### Point defects in crystals that contain oxygen: maximum gap near the Fermi level, maximum atomic spin moment and change in volume per atom

Below are 16 point defects in crystals that contain oxygen with their maximum gap near the Fermi level, maximum atomic spin moment and change in volume per atom. I computed every value in the unnamed code at the LDA level.

| crystal | crystal structure | defect | max. gap near the Fermi level (eV) | max. spin moment of an atom (μB) | change in volume (%) |
|---|---|---|---|---|---|
| HfMnO3 | R3c | Au-doped, cell of 40 atoms | 0.99 | 3.8 | 0.79 |
| ScAlGaInO6 | R3 | Hg-doped, cell of 40 atoms | 2.27 | 0.2 | 3.44 |
| YTaO4 | C2/c | Mg-doped, cell of 24 atoms | 3.99 | 0.1 | -1.97 |
| ZrGeO4 | F222 | 5% P, +1.5% biaxial strain in the (110) plane | 1.09 | 0.1 | 2.96 |
| SiO2 | P4_2/mnm | N-doped, cell of 24 atoms | 4.99 | 0.5 | 0.87 |
| Al2O3 | R-3c | Er-doped, cell of 40 atoms | 3.73 | 2.8 | 3.61 |
| Cs2RbTaO8 | I-42m | N-doped, cell of 24 atoms | 1.81 | 0.3 | 0.80 |
| Al3GaO6 | R3 | Sn-doped, cell of 40 atoms | 3.55 | 0.1 | 2.67 |
| AlGaBi2O6 | R3 | Ti-doped, cell of 40 atoms | 2.68 | 0.6 | -1.58 |
| LaYO3 | P-3m1 | Ba-doped, cell of 30 atoms | 3.66 | 0.2 | 2.31 |
| ZrHfO4 | P-4m2 | 6.25% N | 3.05 | 0.5 | 0.65 |
| CaMoO4 | I4_1/a | 10% Ta | 3.24 | 0.1 | -0.16 |
| LiNbO3 | R3c | 12.5% K | 2.31 | 0.7 | 3.20 |
| BaSrTiSnO6 | F-43m | La-doped, cell of 40 atoms | 3.45 | 0.2 | -0.45 |
| YScAl2O6 | R3 | Hg-doped, cell of 40 atoms | 3.50 | 0.1 | 1.59 |
| Y2O3 | R-3c | As-doped, cell of 30 atoms | 1.86 | 0.4 | 6.40 |

I find the largest change in volume per atom for As-doped Y2O3 (6.40 %) and the smallest change in volume per atom for Mg-doped YTaO4 (-1.97 %). Knowing the maximum gap near the Fermi level of a crystal in this table tells little about its change in volume per atom.